## Crystals of space group P-3m1 that contain niobium compared by volume per atom, minimum optical phonon frequency and maximum zone-centre phonon frequency without LO shift

Here we collect calculated values of the volume per atom, minimum optical phonon frequency and maximum zone-centre phonon frequency without LO shift for 11 crystals of space group P-3m1 that contain niobium. Every value comes from PET-OMat-S calculations run in UPET 0.3.1.

```
crystal    volume per atom (Å³)  min. optical phonon at Γ (cm⁻¹)  max. phonon at Γ, no LO shift (cm⁻¹)
NbCrSi4N6                   9.2                             −162                                714.49
Ti2Nb                      17.8                              −89                                224.01
ScNb2AsS4                  20.0                              −72                                421.47
Ti2Nb4C3                   14.0                               44                                614.50
Ta2NbP3                    16.3                               56                                358.60
Nb2SiN3                    10.0                               64                                702.61
ZrHfNbN3                   11.6                               71                                525.39
NbMnBi2                    23.9                               93                                170.76
NbMnSb2                    21.0                              138                                214.09
NbMnAs2                    17.0                              168                                250.99
NbMnP2                     14.7                              188                                354.07
```

The maximum zone-centre phonon frequency without LO shift and the volume per atom tend to move in opposite directions: a higher maximum zone-centre phonon frequency without LO shift mostly goes with a smaller volume per atom. Compare ScNb2AsS4 with NbMnAs2. The maximum zone-centre phonon frequency without LO shift is 421.47 cm⁻¹ for ScNb2AsS4 and 250.99 cm⁻¹ for NbMnAs2, so ScNb2AsS4 has the higher maximum zone-centre phonon frequency without LO shift, but its volume per atom is larger: 20.0 Å³ against 17.0 Å³. Consider NbMnP2 14.7 Å³, NbMnAs2 17.0 Å³, NbMnSb2 21.0 Å³, NbMnBi2 23.9 Å³. Here a single element moves down its group, and with each step the volume per atom becomes larger. The 3 crystals that contain nitrogen have a mean volume per atom of 10.3 Å³, the others a mean of 18.1 Å³. For the volume per atom, the extremes are NbMnBi2 (23.9 Å³) and NbCrSi4N6 (9.2 Å³), the former being the largest and the latter the smallest.

In the table, a negative frequency stands for an imaginary one. An imaginary frequency means that the structure is not stable in this form.